Computed refractive index, mean nearest-neighbour distance and static permittivity of crystals that contain chlorine

Below are 7 crystals that contain chlorine. Their refractive index, mean nearest-neighbour distance and static permittivity come from PBE calculations carried out in Quantum ESPRESSO.

| crystal | long-wavelength refractive index | mean nearest-neighbour distance (Å) | static relative permittivity |
|---|---|---|---|
| LiCl (zinc blende) | 1.56 | 2.390 | 4.7 |
| Cs2GeCl6 (Fm-3m) | 1.66 | 2.654 | 6.3 |
| CsClO3 (R3m) | 1.54 | 1.873 | 6.6 |
| Na2BrCl (R-3m) | 1.63 | 2.914 | 7.0 |
| RbCl (CsCl type) | 1.61 | 3.464 | 9.3 |
| CaCl2 (fluorite) | 1.76 | 2.920 | 11.1 |
| PbCl2 (rutile) | 2.00 | 2.923 | 20.2 |

Of all entries, RbCl has the largest mean nearest-neighbour distance (3.464 Å) and CsClO3 has the smallest (1.873 Å). A higher static permittivity tends to go with a larger mean nearest-neighbour distance in this table. CsClO3 and LiCl go against this tendency: CsClO3 has the higher static permittivity (6.6 against 4.7), yet its mean nearest-neighbour distance, 1.873 Å, is smaller than that of LiCl, 2.390 Å.